The values of maximum atomic spin moment and gap between filled and empty levels in the table come from r2SCAN calculations in the unnamed plane-wave code on 19 point defects in crystals that contain oxygen. A relaxation with PBEsol precedes these calculations and fixes the structures.

```
crystal        crystal structure                                                                       defect  max. spin moment of an atom (μB)  gap between filled and empty levels (eV)
ScIn2Cu3O6                  C2/m                                                 In vacancy, cell of 35 atoms                               0.3                                     0.000
NbAlO4                      Pnc2                                                 Nb vacancy, cell of 47 atoms                               1.0                                     0.000
ZnNi3O4                     R-3m                                                   Li-doped, cell of 32 atoms                               1.6                                     0.000
Cd2H2BrClO2                 P3m1                                                                      11.1% S                               0.4                                     0.000
CsNbWO6                     Imma                                   O vacancy (next to 2 Nb), cell of 35 atoms                               0.2                                     0.000
Na2WO4                    spinel                                           Na-on-W antisite, cell of 56 atoms                               1.1                                     0.000
Mn2FeCuO6                     R3                                                 Cu vacancy, cell of 39 atoms                               3.7                                     0.000
Ti3Ag2P6TeO24                 R3                                            Ti interstitial, cell of 37 atoms                               0.9                                     0.035
SiO2                      C222_1                                                    B-doped, cell of 36 atoms                               0.2                                     0.036
TiO2                        Imma            Er-doped, +3% biaxial strain in the (100) plane, cell of 30 atoms                               3.3                                     0.598
PbTiO3                      P4mm                                                   In-doped, cell of 30 atoms                               0.2                                     0.666
MgZnO2                      P3m1                                                                     11.1% Mn                               4.0                                     0.773
ZrTiPb2O6                   Pmm2                                                   In-doped, cell of 40 atoms                               0.2                                     0.812
LaAlO3                      R-3c                                                   Zr-doped, cell of 40 atoms                               0.4                                     0.825
HfTi3O8                       Cm                                                                      12.5% N                               0.6                                     0.998
La2O3                       C2/m         N-doped, −4.5% biaxial strain in the (11-20) plane, cell of 25 atoms                               0.7                                     1.046
AlPO4                        I-4  Al-on-P antisite, −1.5% biaxial strain in the (001) plane, cell of 48 atoms                               0.4                                     1.063
Ga4SiSnO10                  Amm2                                                                         5% N                               0.6                                     1.254
Gd2O3                       Ia-3                                                    Y-doped, cell of 40 atoms                               6.9                                     3.847
```

Across the table, the maximum atomic spin moment gives no clear guide to the gap between filled and empty levels.